**The calculated density of states near the Fermi level and work function of a set of films with (111) faces that contain cobalt**

What follows is a set of 7 films with (111) faces that contain cobalt, with the density of states near the Fermi level and work function of each worked out by calculation with PBE in VASP 6.6.1. The structures used here come from an earlier relaxation with PBEsol, a different method from the one used for the values.

```
crystal         crystal structure                    film  DOS within 0.2 eV of the Fermi level (states/eV per atom)  work function (eV)
Al3Co(111)             Cu3Au type                   8.7 Å                                                      0.552               4.274
NbCo3(111)             Cu3Au type                  10.3 Å                                                      1.404               4.851
Mn2Co3Ni3(111)                  –  8 Å, Co at the surface                                                      1.246               4.985
CoSi2(111)               fluorite                  12.3 Å                                                      0.523               4.993
Co3Mo(111)             Cu3Au type                   4.1 Å                                                      1.289               4.947
FeCo(111)                       –  8 Å, Co at the surface                                                      1.653               5.190
Fe2Co3Ni3(111)                  –  8 Å, Co at the surface                                                      0.985               5.058
```

There is no obvious pattern linking the work function to the density of states near the Fermi level in this set. A similar work function need not mean a similar density of states near the Fermi level. Mn2Co3Ni3(111) and CoSi2(111) are all but level on work function, at 4.985 eV and 4.993 eV, but their density of states near the Fermi level comes to 1.246 states/eV per atom and 0.523 states/eV per atom respectively.